Data for crystals that contain tantalum: calculated density, formation energy and mean nearest-neighbour distance

We calculated the density, formation energy and mean nearest-neighbour distance of 11 crystals that contain tantalum with PBE. The calculations were run in VASP, and the results are collected in the table below. The mean atomic mass needs no calculation of this kind, since it is fixed by the formula of each crystal.

| crystal | structure | density (g/cm³) | formation energy (eV/atom) | mean atomic mass (u) | mean nearest-neighbour distance (Å) |
|---|---|---|---|---|---|
| TaVFe2O8 | Amm2 | 5.040 | -1.918 | 39.3 | 1.816 |
| SrLi2Ta2O7 | I4/mmm | 6.530 | -2.822 | 47.9 | 2.051 |
| Y2TaNbO8 | P-1 | 6.006 | -3.174 | 48.3 | 2.024 |
| ZrTaV2Si8 | C222 | 5.789 | -0.422 | 49.9 | 2.542 |
| ZrHf2TaO8 | Pmm2 | 9.376 | -3.179 | 63.1 | 2.065 |
| Zr3TaN4 | R-3m | 9.015 | -1.548 | 63.8 | 2.259 |
| TaAgN2 | R-3m | 9.623 | -0.465 | 79.2 | 2.107 |
| TaBi3O7 | P-1 | 9.048 | -1.797 | 83.6 | 2.088 |
| Ta5NbB4 | P4/m | 13.597 | -0.669 | 104.1 | 2.243 |
| TaVTe8 | P422 | 6.974 | -0.210 | 125.3 | 2.844 |
| Ta3Mo4 | C2/m | 13.141 | -0.172 | 132.4 | 2.755 |

As a rule, crystals with a higher density also have a higher mean atomic mass, though the tendency is not strict. ZrHf2TaO8 and TaVTe8 show an exception. The density is higher for ZrHf2TaO8 (9.376 g/cm³, against 6.974 g/cm³ for TaVTe8), yet the mean atomic mass of ZrHf2TaO8 is lower: 63.1 u against 125.3 u. For TaVTe8, the heavier atoms would by themselves give a higher density than for ZrHf2TaO8. Its atoms, however, take up more room (29.8 Å³ per atom against 11.2 Å³), and this is what makes TaVTe8 the less dense of the two. SrLi2Ta2O7 and ZrTaV2Si8 likewise go against the tendency. Of the two, SrLi2Ta2O7 has the higher density (6.530 g/cm³, compared with 5.789 g/cm³ for ZrTaV2Si8), and still its mean atomic mass of 47.9 u is lower than the 49.9 u of ZrTaV2Si8. The lower density of ZrTaV2Si8 compared with SrLi2Ta2O7, despite its heavier atoms, comes from the space each atom occupies: 14.3 Å³ for ZrTaV2Si8, against 12.2 Å³ for SrLi2Ta2O7.